Listed here are 12 point defects in crystals that contain chlorine together with their defect formation energy and maximum gap near the Fermi level, each obtained from a PBEsol calculation in SIESTA.

```
crystal    crystal structure                                                               defect  defect formation energy (eV)  max. gap near the Fermi level (eV)
KAuCl4                P2_1/c                                     K interstitial, cell of 25 atoms                         -2.98                               2.652
Ti2BrN2Cl                  –                           Cl-on-Br antisite, sheet, cell of 24 atoms                         -0.40                               0.505
CsAuCl3               I4/mmm                    Cl-on-Au antisite (4-fold site), cell of 30 atoms                          0.55                               1.688
Na2CdCl4                Pbam                                    Cl interstitial, cell of 29 atoms                          0.84                               3.079
Li5PCl2                 P2/m                           Li vacancy (site 1 of 5), cell of 31 atoms                          1.98                               1.442
Na2MnCl4                Pbam                                         Na vacancy, cell of 27 atoms                          3.30                               1.526
PbCl2               fluorite                                         Cl vacancy, cell of 23 atoms                          3.58                               2.881
Na3BrCl2               P-6m2                                    Cu interstitial, cell of 25 atoms                          3.83                               2.316
PbClF                   Pmmn  Cl vacancy, −2% biaxial strain in the (100) plane, cell of 23 atoms                          4.08                               3.050
K4Br3Cl                Im-3m                                          K vacancy, cell of 31 atoms                          4.28                               4.377
Li5BrCl4                Immm                           Li vacancy (site 3 of 3), cell of 29 atoms                          4.56                               5.914
K4NaCl5                 Immm                            K vacancy (site 2 of 2), cell of 29 atoms                          5.49                               5.214
```

In general, the defect formation energy tends to be higher where the maximum gap near the Fermi level is larger, though not in every case. For the K interstitial in KAuCl4 (maximum gap near the Fermi level 2.652 eV, defect formation energy -2.98 eV) and the Li vacancy in Li5PCl2 (maximum gap near the Fermi level 1.442 eV, defect formation energy 1.98 eV), the tendency fails: the larger maximum gap near the Fermi level belongs to the K interstitial in KAuCl4, yet its defect formation energy is lower. The tendency is broken again by the Cl interstitial in Na2CdCl4 and the Cu interstitial in Na3BrCl2. With 3.079 eV, the maximum gap near the Fermi level of the Cl interstitial in Na2CdCl4 is larger than the 2.316 eV of the Cu interstitial in Na3BrCl2, whereas its defect formation energy is lower, at 0.84 eV compared with 3.83 eV. The defect formation energy is highest for the K vacancy in K4NaCl5 and lowest for the K interstitial in KAuCl4, with values of 5.49 eV and -2.98 eV.

Defect energies are for neutral defects, with atoms exchanged with the pure elements.